For 11 crystals of three elements, the volume per atom, bulk modulus, Young's modulus and formation energy were calculated with SevenNet-0 using SevenNet 0.13.0, and the results are given in the following table.

| crystal | volume per atom (Å³) | bulk modulus (GPa) | Young's modulus (GPa) | formation energy (eV/atom) |
|---|---|---|---|---|
| CdGeN2 (P2_1/c) | 14.5 | 112.8 | 110.79 | 0.0686 |
| AlCo3Cu4 (P3m1) | 11.9 | 154.7 | 113.71 | 0.0293 |
| Fe2CoPd (P4/mmm) | 12.7 | 140.9 | 120.69 | 0.0151 |
| ZrAlC2 (R-3m) | 11.5 | 188.0 | 270.03 | -0.1565 |
| CoSiGe (half-Heusler) | 13.8 | 138.3 | 50.59 | -0.3119 |
| Ni3RuSi8 (Cmmm) | 13.8 | 138.5 | 42.81 | -0.3962 |
| ZrNi2Sb (P6_3/mmc) | 16.1 | 141.9 | 88.00 | -0.5701 |
| Nb4CN3 (Cmmm) | 11.2 | 281.5 | 206.86 | -0.8599 |
| Nb4AsP3 (C2) | 16.7 | 166.3 | 165.84 | -0.8672 |
| LiAgO (I4/mmm) | 13.9 | 49.5 | 56.21 | -1.0355 |
| Rb2IBr (P4/mmm) | 41.0 | 12.6 | 14.34 | -1.7013 |

The highest bulk modulus in the table was that of Nb4CN3 (281.5 GPa), and the lowest was that of Rb2IBr (12.6 GPa). A higher bulk modulus was usually found in the crystals whose Young's modulus was higher. One exception was CdGeN2, whose Young's modulus of 110.79 GPa was higher than the 42.81 GPa of Ni3RuSi8, while its bulk modulus, 112.8 GPa, was lower than that of Ni3RuSi8, 138.5 GPa.